Results for crystals that contain manganese: degrees of spin polarisation near the Fermi level

Using FLEUR with LDA (VWN), we computed degrees of spin polarisation near the Fermi level for 10 crystals that contain manganese. The values follow. All crystal structures had been relaxed with PBEsol before these calculations. The mean atomic mass is taken from the formula rather than computed.

| crystal | degree of spin polarisation (%) | mean atomic mass (u) |
|---|---|---|
| BaYMn2O5 (P4/mmm) | 9.9 | 46.2 |
| MnFe3 (P4/mmm) | 40.8 | 55.6 |
| MnReS4 (P2/m) | 16.0 | 61.6 |
| MnGa4 (Im-3m) | 35.6 | 66.8 |
| SrMn2As2 (P-3m1) | 1.1 | 69.5 |
| MnGaSe2Br (P2/m) | 18.4 | 72.5 |
| CaMn2Sb2 (P-3m1) | 38.0 | 78.7 |
| MnPd (CsCl type) | 58.5 | 80.7 |
| Mn3Rh3Sn2 (P4mm) | 0.4 | 88.9 |
| Mn3Pt (Cu3Au type) | 11.6 | 90.0 |

Across these crystals, the mean atomic mass says little about the degree of spin polarisation near the Fermi level.